# Calculated density and volume per atom of crystals of space group R-3m that contain copper

For 13 crystals of space group R-3m that contain copper, the density and volume per atom were calculated with SevenNet-0, using SevenNet, and the results are collected in the following table. Unlike the other quantities, the mean atomic mass is not calculated but derived from the chemical formula.

| crystal | mean atomic mass (u) | density (g/cm³) | volume per atom (Å³) |
|---|---|---|---|
| Ni3Cu | 59.9 | 9.0 | 11.0 |
| NiCu3 | 62.3 | 9.0 | 11.5 |
| YCuO2 | 46.1 | 4.9 | 15.8 |
| TaCu | 122.2 | 12.9 | 15.8 |
| CuBiS2 | 84.2 | 7.0 | 20.0 |
| TaCuN2 | 68.1 | 10.5 | 10.8 |
| KNa4CuSb2 | 54.8 | 3.1 | 28.9 |
| CuAuO2 | 73.1 | 8.7 | 14.0 |
| CoCu | 61.2 | 8.9 | 11.4 |
| K5CuSb2 | 62.8 | 2.9 | 35.8 |
| CuCrO2 | 36.9 | 5.3 | 11.5 |
| AlCu4 | 56.2 | 7.5 | 12.4 |
| Al3Cu | 36.1 | 4.0 | 15.2 |

K5CuSb2 stands at the upper end of the range, with a volume per atom of 35.8 Å³, and TaCuN2 at the lower end, with 10.8 Å³. The table shows a broad inverse tendency: where the volume per atom is larger, the density is usually lower. TaCu departs from this trend. Its volume per atom is larger than that of CuCrO2 (15.8 Å³ against 11.5 Å³), yet its density is higher (12.9 g/cm³ against 5.3 g/cm³). TaCu has the larger volume per atom yet the higher density. This is explained by its mean atomic mass, 122.2 u as opposed to 36.9 u for CuCrO2, since density is simply the mean atomic mass over the volume per atom.